With PET-OMat-S in UPET, the distance to the site's neighbours and substitution energy were calculated for 11 titanium-doped crystals. The table collects the results.

| crystal | crystal structure | defect | mean distance to neighbours (Å) | substitution energy (eV) |
|---|---|---|---|---|
| InN | wurtzite | Ti-doped, cell of 36 atoms | 1.976 | −3.120 |
| Cu2ZnSnS4 | I-42m | Ti-doped, cell of 40 atoms | 2.319 | −2.260 |
| ZrV2 | I4_1/amd | Ti-doped, −1.2% biaxial strain in the (001) plane, cell of 24 atoms | 3.028 | 0.148 |
| ZrZn2 | cubic Laves | Ti-doped, cell of 24 atoms | 3.073 | 0.299 |
| ScNb3Re2 | Imm2 | Ti-doped, cell of 36 atoms | 3.170 | 0.338 |
| Zr3HfN4 | Cmmm | Ti-doped, cell of 32 atoms | 2.240 | 0.386 |
| HfTaNbC3 | P-3m1 | Ti-doped, cell of 36 atoms | 2.244 | 0.394 |
| Zr3HfC4 | Cmmm | Ti-doped, −2.4% biaxial strain in the (110) plane, cell of 32 atoms | 2.272 | 0.469 |
| Sc5InN6 | Cmmm | Ti-doped, cell of 24 atoms | 2.183 | 0.581 |
| Al4InSb5 | R3m | Ti-doped, cell of 30 atoms | 2.731 | 0.957 |
| LaGaO3 | Imma | Ti-doped, cell of 30 atoms | 2.040 | 2.976 |

At the top end of the distance to the site's neighbours range stands Ti-doped ScNb3Re2 with 3.170 Å. The bottom end is Ti-doped InN with 1.976 Å. Knowing the distance to the site's neighbours of a crystal here says little about its substitution energy. For the crystals that contain nitrogen, 3 in number, the mean distance to the site's neighbours is 2.133 Å. The rest come to 2.610 Å. Each defect is neutral, with its energy given for atoms exchanged with the pure elements.